## Calculated distance to the site's neighbours and change in volume per atom for point defects in crystals that contain niobium

The table below lists the distance to the site's neighbours and change in volume per atom of 9 point defects in crystals that contain niobium. All values were calculated with BEEF-vdW in VASP.

| crystal | crystal structure | defect | mean distance to neighbours (Å) | change in volume (%) |
|---|---|---|---|---|
| CaNbPd6 | P4/mmm | Mg-doped, cell of 32 atoms | 2.8871 | -1.39 |
| Nb | bcc | Pt-doped, cell of 32 atoms | 2.8660 | -0.81 |
| NbAl5Ni2 | I4/mmm | Fe-doped, cell of 32 atoms | 2.5789 | -0.22 |
| TiNb2Mo3 | P4/mmm | Ta-doped, cell of 24 atoms | 2.7918 | 0.04 |
| NbAlCo2 | Heusler | Ni-doped, cell of 32 atoms | 2.5959 | 0.23 |
| NbN | WC type | Ge-doped, cell of 36 atoms | 2.3716 | 0.34 |
| Nb2Si3C5 | P3m1 | Ge-doped, cell of 40 atoms | 2.4262 | 2.70 |
| Nb2C | CdI2 type | Si-doped, cell of 27 atoms | 2.3773 | 3.10 |
| LiNbO3 | R3c | Sb-doped, cell of 40 atoms | 2.2726 | 4.09 |

Of the crystals listed, Mg-doped CaNbPd6 has the largest distance to the site's neighbours, at 2.8871 Å, and Sb-doped LiNbO3 has the smallest distance to the site's neighbours, at 2.2726 Å. As a rule, crystals with a larger distance to the site's neighbours have a smaller change in volume per atom, though the tendency is not strict. Compare Ta-doped TiNb2Mo3 with Fe-doped NbAl5Ni2: the distance to the site's neighbours of Ta-doped TiNb2Mo3 is larger (2.7918 Å against 2.5789 Å), while its change in volume per atom is larger (0.04 % against -0.22 %). This runs against the tendency. Although the distance to the site's neighbours of Ge-doped NbN (2.3716 Å) is close to that of Si-doped Nb2C (2.3773 Å), their changes in volume per atom are well apart, at 0.34 % and 3.10 %.